Computed ionisation energy and surface energy of selected films that contain lead

Listed here are 10 films that contain lead together with their ionisation energy and surface energy, each obtained from an r2SCAN calculation in GPAW.

| crystal | crystal structure | film | ionisation energy (eV) | surface energy (J/m²) |
|---|---|---|---|---|
| SnPbTeS(100) | Pmmn | 8.7 Å | 4.3 | 0.2 |
| SnPb2Te2Se(100) | Imm2 | 6.7 Å | 4.3 | 0.5 |
| Pb3Se2S(11-20) | P-3m1 | 6.4 Å | 4.4 | 0.6 |
| Pb5Se2S3(010) | Immm | 6.1 Å | 4.6 | 0.1 |
| PbSnS2(010) | Amm2 | 10.2 Å | 5.0 | 0.4 |
| Pb4TeSeS2(100) | C2/m | 7.0 Å | 5.4 | 0.6 |
| ZnPbSeS(10-10) | P6_3mc | 3.4 Å | 5.4 | 0.3 |
| CdPbSe2(10-10) | P6_3mc | 11.0 Å | 5.5 | 0.2 |
| HgPbS2(11-20) | R3m | 6.1 Å | 5.5 | 0.3 |
| PbHBrO(100) | Pnma | 3.6 Å | 6.2 | 0.3 |

In this table, the surface energy and the ionisation energy show no clear relation to each other.